Computed distance to the site's neighbours, change in volume per atom and maximum gap near the Fermi level across point defects in crystals that contain nitrogen

This table covers 7 point defects in crystals that contain nitrogen. It shows distance to the site's neighbours, change in volume per atom and maximum gap near the Fermi level. Each value is a PBEsol result from the unnamed code.

\begin{tabular}{lrrrrr}
\hline
crystal & crystal structure & defect & mean distance to neighbours (Å) & change in volume (\%) & max. gap near the Fermi level (eV) \\
\hline
AlBN2 & Pmc2\_1 & Pb-doped, cell of 32 atoms & 2.1773 & 4.48 & 1.90 \\
Ge3N4 & P6\_3/m & 3.12\% O & 1.9208 & 0.94 & 1.75 \\
AlGa2N3 & Imm2 & 25\% Sn & 2.1240 & 6.80 & 1.53 \\
GaN & zinc blende & As-doped, cell of 32 atoms & 2.1071 & 2.13 & 1.09 \\
ScAlN2 & Cm & Ge-doped, cell of 36 atoms & 2.0879 & 0.21 & 0.81 \\
CuPN2 & I-42d & Fe-doped, cell of 32 atoms & 2.0522 & 0.06 & 0.65 \\
NiCN2 & Cmcm & O-doped, cell of 32 atoms & 1.2148 & 0.86 & 0.26 \\
\hline
\end{tabular}

There is a tendency here. Crystals with a larger maximum gap near the Fermi level mostly show a larger change in volume per atom too. Not every crystal fits. Pb-doped AlBN2 has a larger maximum gap near the Fermi level than AlGa2N3 with 25% Sn (1.90 eV against 1.53 eV), but a smaller change in volume per atom (4.48 % against 6.80 %).